Films with (11-20) faces: calculated band gap and mean nearest-neighbour distance

What follows is a table of 16 films with (11-20) faces with their band gap and mean nearest-neighbour distance. None of the values is measured. All were calculated at the PBEsol level using Quantum ESPRESSO.

```
crystal           crystal structure   film  band gap (eV)  mean nearest-neighbour distance (Å)
BaSrPI(11-20)                   R3m  9.2 Å           1.31                                 3.03
CdPb4Te4S(11-20)                R3m  6.6 Å           0.23                                 2.86
MnBi(11-20)               NiAs type  8.4 Å           0.00                                 2.78
Pb4SeS3(11-20)                 R-3m  6.3 Å           0.00                                 2.78
InAuTe2(11-20)                  R3m  9.1 Å           0.74                                 2.72
Cd5Se2S3(11-20)                 R3m  6.3 Å           1.61                                 2.50
Al2NiAg(11-20)                 R-3m  7.0 Å           0.00                                 2.49
LaNi2Si(11-20)                 R-3m  8.0 Å           0.00                                 2.45
MgZn2P2(11-20)                P-3m1  3.9 Å           1.44                                 2.39
Ni3Ge2(11-20)                 P-6m2  3.9 Å           0.00                                 2.36
In3AsPN(11-20)                 P3m1  4.0 Å           1.55                                 2.30
TaNbC2(11-20)                 P-6m2  7.6 Å           0.00                                 2.13
V2PC(11-20)                P6_3/mmc  7.6 Å           0.00                                 2.07
ZrTiN2(11-20)                 P-6m2  4.6 Å           0.00                                 2.01
MoB2(11-20)                    R-3m  4.5 Å           0.00                                 1.89
AlBN2(11-20)                   P3m1  8.6 Å           2.70                                 1.59
```

Of all the crystals listed, BaSrPI(11-20) has the largest mean nearest-neighbour distance (3.03 Å) and AlBN2(11-20) the smallest (1.59 Å). In this set, the band gap does not follow the mean nearest-neighbour distance in any recognisable way. With mean nearest-neighbour distances of 2.39 Å and 2.36 Å, MgZn2P2(11-20) and Ni3Ge2(11-20) are nearly level, whereas their band gaps of 1.44 eV and 0.00 eV are not.